**Data brief: defect formation energy, density of states near the Fermi level, outward shift of the neighbours and maximum shift of a host atom of point defects in crystals that contain zirconium**

The table lists the defect formation energy, density of states near the Fermi level, outward shift of the neighbours and maximum shift of a host atom of 10 point defects in crystals that contain zirconium, calculated with PBE+D3(BJ) in VASP.

```
crystal      crystal structure                                             defect  defect formation energy (eV)  DOS within 0.4 eV of the Fermi level (states/eV per atom)  mean outward shift of neighbours (Å)  max. shift of a host atom (Å)
ZrMoTeS3                  P3m1  Mo-on-Zr antisite (site 2 of 2), cell of 36 atoms                         2.047                                                      0.298                                  -0.1                          0.147
ZrHfTe2Se2                P2/m                Zr-on-Hf antisite, cell of 24 atoms                        -0.090                                                      0.253                                   0.0                          0.022
Zr2Te3Se                  P3m1                       Se vacancy, cell of 23 atoms                         3.748                                                      0.446                                   0.0                          0.049
Zr2Pt3Se7S3               P3m1         Pt vacancy (site 1 of 3), cell of 44 atoms                         3.663                                                      0.349                                   0.1                          0.161
ZrWMo2S8                  Pmm2   W-on-Mo antisite (site 2 of 2), cell of 24 atoms                         0.180                                                      0.298                                   0.0                          0.007
ZrSnTe4                   P2/m                Te-on-Sn antisite, cell of 24 atoms                         0.553                                                      0.481                                   0.0                          0.046
ZrPtTeSe3                 P3m1         Se vacancy (site 2 of 3), cell of 23 atoms                         1.740                                                      0.311                                   0.1                          0.126
ZrMoS4                   P-6m2                Mo-on-Zr antisite, cell of 24 atoms                         1.710                                                      0.324                                  -0.1                          0.115
Zr2SeS3                   P3m1   Se-on-S antisite (site 2 of 3), cell of 24 atoms                         0.361                                                      0.218                                   0.1                          0.244
ZrTiSe4                   P2/m                Zr-on-Ti antisite, cell of 24 atoms                        -0.674                                                      0.239                                   0.1                          0.099
```

Where the defect formation energy was higher, the density of states near the Fermi level was usually higher too. The Mo-on-Zr antisite in ZrMoTeS3 and the Te-on-Sn antisite in ZrSnTe4 went against this tendency. The Mo-on-Zr antisite in ZrMoTeS3 had the higher defect formation energy (2.047 eV against 0.553 eV), yet its density of states near the Fermi level (0.298 states/eV per atom) was lower than that of the Te-on-Sn antisite in ZrSnTe4 (0.481 states/eV per atom).